## A data brief on crystals of space group P2_1/m that contain silicon: lattice parameter b and mean nearest-neighbour distance

For 7 crystals of space group P2_1/m that contain silicon, the lattice parameter b and mean nearest-neighbour distance were calculated with PET-MAD-S 1.6, using UPET, and are listed in the table.

```
crystal   b (Å)  mean nearest-neighbour distance (Å)
ZrRuSi   3.7674                                2.541
Ti2SiGe  3.6345                                2.521
HfTiSi4  3.5930                                2.516
TiNbSi4  3.5642                                2.492
TiTaSi4  3.5498                                2.489
TiVSi4   3.5182                                2.456
Si2GeN4  2.9577                                1.744
```

Sorted by lattice parameter b, the crystals fall in exactly the same order as when sorted by mean nearest-neighbour distance, without exception. Replacing one element by the next in its group moves the lattice parameter b up at some steps and down at others (TiVSi4 3.5182 Å, TiNbSi4 3.5642 Å, TiTaSi4 3.5498 Å).